### Comparing transverse speed of sound, lattice parameter c and elastic constant C11 across crystals with the hcp structure

For this part of the report we calculated the transverse speed of sound, lattice parameter c and elastic constant C11 of 12 crystals with the hcp structure using PET-MAD-S 1.6 in UPET, and the results are collected in the table.

```
crystal  transverse speed of sound (km/s)  c (Å)  C11 (GPa)
Li                                   3.23   5.11      22.89
Zr                                   2.23   5.19     133.80
Ti                                   2.51   4.68     141.62
Cu                                   2.30   4.14     211.05
Ru                                   3.51   4.27     470.82
Lu                                   1.40   5.53      69.72
Mg                                   3.41   5.17      65.79
Ag                                   1.73   4.79     131.75
Pd                                   1.81   4.58     225.94
Al                                   3.28   4.66     148.21
Hf                                   1.93   5.08     145.89
Pb                                   0.71   5.88      54.01
```

Most of the time, the crystals whose elastic constant C11 is higher are the ones whose lattice parameter c is smaller. This does not hold for Lu and Li, though: the elastic constant C11 of Lu is higher (69.72 GPa compared with 22.89 GPa), yet its lattice parameter c is larger than that of Li (5.53 Å compared with 5.11 Å).